# Effective electron mass, volume per atom and band gap for crystals that contain tungsten: calculated values

Here we have 9 crystals that contain tungsten. Their effective electron mass, volume per atom and band gap were computed with PBE, using CP2K. The mean atomic mass in the table is not a calculated result: it follows directly from the chemical formula. The band gaps here come from PBE, which usually gives smaller values than measured.

| crystal | electron mass (mₑ) | mean atomic mass (u) | volume per atom (Å³) | band gap (eV) |
|---|---|---|---|---|
| WN2 (Fd-3m) | 0.150 | 71 | 25.85 | 0.718 |
| Cd3WPb3Sb2O14 (P321) | 1.361 | 70 | 18.41 | 2.319 |
| WSi3O8 (C2) | 3.135 | 33 | 16.59 | 1.238 |
| WSnO5 (Pmn2_1) | 0.791 | 55 | 14.57 | 1.198 |
| CaMgWMoO8 (I-4) | 2.058 | 39 | 12.50 | 3.148 |
| ZnCdW2O8 (P2) | 1.650 | 56 | 12.32 | 3.048 |
| AlInCu2W4O16 (C2) | 1.710 | 53 | 11.45 | 0.901 |
| GaCuW2O8 (P2) | 1.574 | 52 | 11.06 | 0.493 |
| AlCuW2O8 (C2/c) | 1.644 | 49 | 10.72 | 0.922 |

Of all entries, WSi3O8 has the largest effective electron mass, at 3.135 mₑ, and WN2 the smallest, at 0.150 mₑ. If you compare crystals two at a time, the one with the higher mean atomic mass mostly has the smaller effective electron mass.

The tendency does not hold for ZnCdW2O8 and GaCuW2O8. The mean atomic mass is 56 u for ZnCdW2O8 and 52 u for GaCuW2O8, while the effective electron mass is 1.650 mₑ and 1.574 mₑ respectively, so the effective electron mass of ZnCdW2O8 is larger. WN2 and Cd3WPb3Sb2O14 have nearly the same mean atomic mass (71 u and 70 u), but clearly different effective electron masses: 0.150 mₑ against 1.361 mₑ.